### Hafnium-doped crystals that contain tungsten compared by substitution energy, change in volume per atom and distance to the site's neighbours

This table covers 8 hafnium-doped crystals that contain tungsten. Its columns give the substitution energy, change in volume per atom and distance to the site's neighbours, computed with PBEsol using the unnamed plane-wave code.

| crystal | crystal structure | defect | substitution energy (eV) | change in volume (%) | mean distance to neighbours (Å) |
|---|---|---|---|---|---|
| WMo2 | CdI2 type | Hf-doped, cell of 27 atoms | −0.335 | 0.899 | 2.7665 |
| Ta2RuW | P4/mmm | Hf-doped, cell of 32 atoms | −0.207 | 0.423 | 2.7791 |
| W4Mo | Fmmm | Hf-doped, cell of 35 atoms | −0.194 | 0.648 | 2.7712 |
| Ti3W3C5 | Cm | Hf-doped, cell of 33 atoms | 0.295 | 1.313 | 2.1855 |
| TaW2Si6 | C2/m | Hf-doped, cell of 45 atoms | 0.314 | 0.616 | 2.6826 |
| TiW | Cmmm | Hf-doped, cell of 32 atoms | 0.448 | 0.853 | 2.7795 |
| Ta2NbWMo2 | Cmm2 | Hf-doped, cell of 24 atoms | 0.494 | 0.602 | 2.7989 |
| Ta5W4Mo | P4/mmm | Hf-doped, cell of 40 atoms | 0.573 | 0.362 | 2.8041 |

- In the table, Hf-doped Ti3W3C5 has the largest change in volume per atom. That value is 1.313 %. At the other end sits Hf-doped Ta5W4Mo, with 0.362 %.
- The change in volume per atom and the distance to the site's neighbours tend to go opposite ways. A larger change in volume per atom usually comes with a smaller distance to the site's neighbours. There can be exceptions.
- Hf-doped TiW and Hf-doped TaW2Si6 break the pattern. The change in volume per atom of Hf-doped TiW is larger: 0.853 % against 0.616 %. But its distance to the site's neighbours is larger: 2.7795 Å against 2.6826 Å.
- 4 of the crystals contain tantalum. Their average change in volume per atom comes to 0.501 %. The other crystals average 0.928 %.

The defects carry no charge. Their energies are given for exchange of atoms with the pure elements.